### Computed minimum direct gap, ionisation energy and electron affinity for films with (11-20) faces

This report covers 14 films with (11-20) faces. Their minimum direct gap, ionisation energy and electron affinity were obtained from optB86b-vdW calculations carried out in VASP and are given in the following table. Prior to these calculations, the crystal structures had been relaxed with r2SCAN.

| crystal | crystal structure | film | minimum direct gap (eV) | ionisation energy (eV) | electron affinity (eV) |
|---|---|---|---|---|---|
| KClO3(11-20) | R3m | 17.1 Å | 5.223 | 6.563 | 1.54 |
| CsLuS2(11-20) | R-3m | 7.9 Å | 2.281 | 4.346 | 2.07 |
| ScGaN2(11-20) | P3m1 | 10.1 Å | 1.820 | 4.514 | 2.71 |
| Pb3Se2S(11-20) | P-3m1 | 4.3 Å | 1.701 | 4.879 | 3.37 |
| SiGeSn(11-20) | P3m1 | 6.2 Å, H-capped | 1.413 | 4.767 | 3.49 |
| CaGaGeH(11-20) | P3m1 | 4.2 Å | 1.100 | 4.177 | 3.61 |
| GaAlN2(11-20) | R3m | 9.4 Å | 2.125 | 5.807 | 3.79 |
| Ge3Sn(11-20) | R3m | 8.3 Å, H-capped | 0.876 | 4.541 | 3.83 |
| GeSn2Te2Se(11-20) | P3m1 | 8.5 Å | 0.911 | 4.878 | 4.14 |
| AlGaPN(11-20) | P3m1 | 7.0 Å | 1.198 | 5.397 | 4.20 |
| ZnHgTeSe(11-20) | R3m | 8.6 Å | 1.046 | 5.395 | 4.35 |
| Cd2SeS(11-20) | P3m1 | 8.4 Å | 1.647 | 6.091 | 4.45 |
| InB3Sb2P2(11-20) | R3m | 9.3 Å | 0.601 | 4.897 | 4.51 |
| InBP2(11-20) | R3m | 7.3 Å | 0.850 | 5.161 | 4.53 |

A larger electron affinity is, for the most part, accompanied by a smaller minimum direct gap. One departure from the trend concerns Cd2SeS(11-20) and Ge3Sn(11-20). With an electron affinity of 4.45 eV, Cd2SeS(11-20) lies above Ge3Sn(11-20) at 3.83 eV, but its minimum direct gap, 1.647 eV, is larger than that of Ge3Sn(11-20), 0.876 eV. Of the crystals in the table, KClO3(11-20) has the largest minimum direct gap, at 5.223 eV, and InB3Sb2P2(11-20) the smallest, at 0.601 eV.